Comparing formation energy, volume per atom and density in crystals of space group Pm

The table below collects the formation energy, volume per atom and density for 8 crystals of space group Pm, computed with r2SCAN+rVV10 in VASP. One column doesn't come from the calculations at all. The mean atomic mass follows directly from each formula.

```
crystal,mean atomic mass (u),formation energy (eV/atom),volume per atom (Å³),density (g/cm³)
Mg2ZnCu3O6,33.4,-1.6448,9.7,5.73
Si4Ge11Sn,64.4,0.0463,22.7,4.72
Ge4TeSeSO,68.1,-0.3377,22.6,5.02
MgZn8CdSe10,72.5,-0.8609,23.4,5.15
Sn4Se3S,93.0,-0.5020,26.4,5.84
Ti4Te7Se,97.0,-0.7772,27.6,5.84
GePb3Se4,126.3,-0.3690,29.9,7.00
Ta3WTe7Se,141.6,-0.3463,25.9,9.06
```

Nothing in the table has a volume per atom above that of GePb3Se4, 29.9 Å³, or below that of Mg2ZnCu3O6, 9.7 Å³. On the whole, volume per atom and mean atomic mass go up together, in the sense that crystals whose volume per atom is larger mostly have a higher mean atomic mass. Take Ti4Te7Se and Ta3WTe7Se, though. The volume per atom of Ti4Te7Se is larger, 27.6 Å³ to 25.9 Å³, but its mean atomic mass, at 97.0 u, is lower than the 141.6 u of Ta3WTe7Se. In volume per atom, Sn4Se3S and Ta3WTe7Se are almost level, 26.4 Å³ against 25.9 Å³. In mean atomic mass they are clearly apart, 93.0 u against 141.6 u.